Calculated bulk modulus, elastic constant C13 and effective electron mass for 9 crystals that contain tin are tabulated here. Method: PBE, program: VASP 6.6.1.

| crystal | structure | bulk modulus (GPa) | C13 (GPa) | electron mass (mₑ) |
|---|---|---|---|---|
| Cs2SnPbCl6 | P4/mmm | 22.5 | 8.8 | 0.2 |
| SnO2 | P3_221 | 15.6 | 9.8 | 0.4 |
| MgZnSiSnO6 | R3 | 102.6 | 17.4 | 0.3 |
| Hg2SnF6 | P-31m | 52.5 | 48.5 | 0.4 |
| Fe2SnPbO6 | R3 | 116.2 | 65.6 | 1.0 |
| SrCaSn2O6 | P4/mmm | 144.9 | 75.6 | 0.2 |
| MgZnSn2O6 | R3 | 141.4 | 77.4 | 0.2 |
| Li2SnTeO6 | R3 | 125.0 | 81.0 | 0.5 |
| TiGe2SnO6 | P4/mmm | 165.8 | 103.0 | 0.3 |

Where the bulk modulus is higher, the elastic constant C13 is higher in most cases. The comparison between SrCaSn2O6 and Li2SnTeO6 breaks the pattern. The bulk modulus is 144.9 GPa for SrCaSn2O6 and 125.0 GPa for Li2SnTeO6, but the elastic constant C13 of SrCaSn2O6, 75.6 GPa, is lower than the 81.0 GPa found for Li2SnTeO6.